### Crystals of space group Pmmm that contain nickel: Young's modulus and electron mean free path at 300 K

Calculated Young's modulus and electron mean free path at 300 K for 6 crystals of space group Pmmm that contain nickel follow. Method: PBEsol, program: the unnamed code. Some of these crystals exist only on paper. The calculations do not show which of them can be made.

```
crystal     Young's modulus (GPa)  electron mean free path at 300 K (nm)
Al4CoNi2Ir                    231                                     14
Al4CoNi2Rh                    218                                     15
Ta2CoNi                       163                                      3
CoNiMo2                       326                                      9
CoNiW2                        347                                      9
Al4CoNi2Cu                    195                                     11
```

CoNiW2 has the highest Young's modulus, 347 GPa. Ta2CoNi has the lowest, 163 GPa. In this set, Young's modulus does not follow electron mean free path at 300 K in any clear way. For the 3 crystals that contain aluminium, the mean Young's modulus comes to 215 GPa. The other crystals give 279 GPa.